# Table: density of states near the Fermi level and work function of films that contain platinum

Below are the density of states near the Fermi level and work function of 7 films that contain platinum. None of these values is measured: each was calculated with PBE, using CP2K. Each crystal structure was first relaxed with PBEsol, and the calculations were then performed on the relaxed structures.

```
crystal          crystal structure                     film  DOS within 0.2 eV of the Fermi level (states/eV per atom)  work function (eV)
PtSi(010)                     Pnma                    9.0 Å                                                       0.36                4.99
SrCaCdPt2(010)                Imm2                    8.8 Å                                                       0.46                3.21
Ga3Pt2(0001)                 P-3m1                   21.0 Å                                                       0.22                4.41
NiPtGe2(010)                P2_1/c                   14.8 Å                                                       0.39                4.65
Pt2SiGe(100)                Pmn2_1                    7.3 Å                                                       0.41                4.75
Pd2Pt3(10-11)                 R-3m                    7.1 Å                                                       1.80                5.32
CoNi2PtSi4(010)                  –  12 Å, Pt at the surface                                                       0.41                4.66
```

For this set of crystals, the density of states near the Fermi level neither rises nor falls consistently with the work function. Of the crystals in the table, Pd2Pt3(10-11) has the highest density of states near the Fermi level (1.80 states/eV per atom) and Ga3Pt2(0001) the lowest density of states near the Fermi level (0.22 states/eV per atom).